Results for crystals of four elements: formation energy and minimum direct gap

For 9 crystals of four elements, the table gives the formation energy and minimum direct gap. The values come from calculations with r2SCAN, carried out in the unnamed plane-wave code.

```
crystal,formation energy (eV/atom),minimum direct gap (eV)
ZnBeTeSe (P3m1),-0.6686,1.843
BaHf2PbO6 (Imm2),-3.2037,4.405
Cu2HgGeS4 (I-42m),-0.3977,0.309
CdCu2SiTe4 (I-42m),-0.2320,0.740
LuAl2InO6 (P4/mmm),-2.7476,0.349
MgCd4Te4S (Cm),-0.7003,1.353
Ba3ZrTi2O9 (Cmm2),-3.4724,2.840
SrSc2ZrO6 (R32),-3.5196,3.688
NaLaTi2O6 (P4/mmm),-3.3302,2.618
```

Crystals with a larger minimum direct gap tend to have a lower formation energy. The tendency does not hold for ZnBeTeSe and LuAl2InO6. Although the minimum direct gap is larger for ZnBeTeSe, at 1.843 eV compared with 0.349 eV, its formation energy of -0.6686 eV/atom is higher than the -2.7476 eV/atom of LuAl2InO6.

Among these crystals, CdCu2SiTe4 reaches the highest formation energy. The crystal with the lowest formation energy is SrSc2ZrO6. Averaged over the 5 crystals that contain oxygen, the formation energy is -3.2547 eV/atom. For the remaining crystals the mean is -0.4996 eV/atom. The calculations leave open whether each of these crystals can be made. Some exist only as proposals on paper.